Band gap and isotopically pure lattice thermal conductivity at 300 K in crystals with the half-Heusler structure

The values in the following table are the band gap and isotopically pure lattice thermal conductivity at 300 K of 8 crystals with the half-Heusler structure. I obtained them from PBEsol calculations carried out in VASP 6.6.1.

| crystal | band gap (eV) | lattice thermal conductivity at 300 K, single isotopes (W/(m K)) |
|---|---|---|
| ZrPdSi | 0.8 | 26.8 |
| TaCoSn | 1.1 | 21.8 |
| VFeSb | 0.3 | 24.2 |
| TiCoBi | 0.9 | 25.1 |
| TiCoAs | 1.3 | 33.8 |
| ScNiSb | 0.3 | 15.7 |
| LiZnN | 0.7 | 18.0 |
| NaAlSi | 0.3 | 8.1 |

The 3 crystals that contain cobalt have a mean band gap of 1.1 eV. The others average 0.5 eV. A higher isotopically pure lattice thermal conductivity at 300 K mostly goes with a larger band gap in this table. The tendency does not hold for ZrPdSi and TaCoSn: with 26.8 W/(m K) the isotopically pure lattice thermal conductivity at 300 K of ZrPdSi is higher than the 21.8 W/(m K) of TaCoSn, while the band gap of ZrPdSi, 0.8 eV, is smaller than that of TaCoSn, 1.1 eV.